The table below gives the minimum direct gaps of 9 crystals that contain oxygen, calculated with LAK in VASP. For the structures themselves, I relied on an earlier relaxation with HSE06. I should add that the mean atomic mass comes from the formula, not from the calculations.

```
crystal  structure  mean atomic mass (u)  minimum direct gap (eV)
ZnO       wurtzite                    41                     1.46
BiVO4     I4_1/amd                    54                     3.20
GaSiO3       P-31m                    29                     4.80
AlCdNO      Pmc2_1                    42                     2.17
In2O3         R-3c                    56                     2.18
BiFeO3         R3c                    63                     2.28
SiSn6O8      F-43m                    58                     2.11
ZrO2        P2_1/c                    41                     4.37
HfO2        Pca2_1                    70                     5.32
```

I see no clear relation between the mean atomic mass and the minimum direct gap in this table. Of the crystals in the table, HfO2 has the largest minimum direct gap, at 5.32 eV, and ZnO has the smallest minimum direct gap, at 1.46 eV.